What this table holds is the volume per atom, density and formation energy of 12 crystals of space group Pm. None of it is measured: every value comes from PBE+D3(BJ) calculations run in VASP.

| crystal | volume per atom (Å³) | density (g/cm³) | formation energy (eV/atom) |
|---|---|---|---|
| Sn4Te7Se | 30.27 | 6.616 | -0.160 |
| WMoTe4 | 24.47 | 8.938 | -0.164 |
| TaSn3Te3Se5 | 27.17 | 6.695 | -0.193 |
| Bi2Sb2TeSe4S | 27.80 | 6.791 | -0.317 |
| GeSn3Se7S | 24.41 | 5.746 | -0.322 |
| Bi4Sb4TeSe11 | 27.65 | 6.964 | -0.325 |
| Pt4TeSe6S | 20.03 | 9.765 | -0.377 |
| ReMoTe2S2 | 20.75 | 8.022 | -0.395 |
| TaPt3Se6S2 | 20.26 | 8.907 | -0.468 |
| TiPtTe2Se2 | 22.74 | 7.985 | -0.589 |
| ZrHfSe3S3 | 21.54 | 5.809 | -1.205 |
| ZrHfSe3O3 | 18.35 | 6.273 | -1.597 |

If you run down the column, Sn4Te7Se has the largest volume per atom at 30.27 Å³, and ZrHfSe3O3 has the smallest at 18.35 Å³. The volume per atom and the formation energy go the same way on the whole, in that the larger the one, the higher the other, as a rule rather than without fail. An exception is TiPtTe2Se2: its volume per atom is larger than that of Pt4TeSe6S (22.74 Å³ against 20.03 Å³), yet its formation energy is lower (-0.589 eV/atom against -0.377 eV/atom). Some of these crystals exist only on paper, and calculations of this kind don't show whether all of them can be made.